Table of maximum atomic spin moment and density of states near the Fermi level for crystals of space group P4/mmm

Here we list 8 crystals of space group P4/mmm together with their maximum atomic spin moment and density of states near the Fermi level. The values are results of PBEsol calculations that we run in Quantum ESPRESSO 7.5. The formula gives the mean atomic mass, so no calculation enters it.

| crystal | max. spin moment of an atom (μB) | DOS within 0.2 eV of the Fermi level (states/eV per atom) | mean atomic mass (u) |
|---|---|---|---|
| MnCoNi6 | 3.16 | 1.119 | 58 |
| BaCr2Sb2S | 2.94 | 0.441 | 86 |
| FeNi3Pt2 | 2.79 | 1.258 | 104 |
| BaMn2SnO6 | 2.56 | 0.220 | 46 |
| Co6PdPt | 1.87 | 1.129 | 82 |
| CoNi6Cu | 1.83 | 1.171 | 59 |
| TiCrCN | 1.73 | 0.621 | 31 |
| BaTi2Sb2S | 0.52 | 0.920 | 85 |

Of all crystals in the table, MnCoNi6 has the largest maximum atomic spin moment (3.16 μB) and BaTi2Sb2S the smallest (0.52 μB). In this table, maximum atomic spin moment and mean atomic mass show no clear relation. The calculations do not establish that each crystal can be made, and a few of them exist only on paper.